**Minimum direct gaps in a set of crystals of space group P3m1**

Here are 10 crystals of space group P3m1. The columns show minimum direct gaps. These are calculated values. The method is r2SCAN, and the program is GPAW. A separate method was used for the structures. They were relaxed with PBE first. The mean atomic mass is not a calculated result. It follows from the formula.

```
crystal	minimum direct gap (eV)	mean atomic mass (u)
AlGa2As3	1.02	65.2
In3AsP2	0.40	80.2
Al3AsP2	2.81	36.3
La2LuScO6	4.10	59.4
ZnHgSeS	0.63	94.3
La2LuYO6	4.66	63.8
Ga3AsP2	1.47	57.7
AlGa5As6	0.81	68.8
Zn3Cd5SeS7	1.10	66.3
MgZn3O4	1.60	35.6
```

Compare the mean atomic mass with the minimum direct gap. Crystals with a higher mean atomic mass mostly have a smaller minimum direct gap. This is a tendency, not a rule. Not every pair fits. La2LuYO6 has the higher mean atomic mass, 63.8 u compared with 35.6 u for MgZn3O4. Its minimum direct gap, 4.66 eV, is larger than the 1.60 eV of MgZn3O4. Among these crystals, La2LuYO6 has the largest minimum direct gap. In3AsP2 has the smallest one.